## Calculated minimum optical phonon frequency and isotopically pure lattice thermal conductivity at 300 K of crystals of space group R3m

The following table summarizes the minimum optical phonon frequency and isotopically pure lattice thermal conductivity at 300 K calculated for 6 crystals of space group R3m, where every calculation used PET-OMAD-S in UPET 0.3.1.

| crystal | min. optical phonon at Γ (cm⁻¹) | lattice thermal conductivity at 300 K, single isotopes (W/(m K)) |
|---|---|---|
| Ge11Pb3 | 19 | 3.6 |
| Ge11Sn3 | 27 | 11.8 |
| Ga3In2Sb5 | 27 | 8.1 |
| AlInSbAs | 43 | 14.8 |
| AlTlAsP | 46 | 15.6 |
| Si3Ge | 84 | 69.5 |

Across the table, the isotopically pure lattice thermal conductivity at 300 K generally follows the minimum optical phonon frequency: where the minimum optical phonon frequency is higher, the isotopically pure lattice thermal conductivity at 300 K is usually higher too. Among the crystals in the table, Si3Ge has the highest minimum optical phonon frequency (84 cm⁻¹), whereas Ge11Pb3 has the lowest (19 cm⁻¹).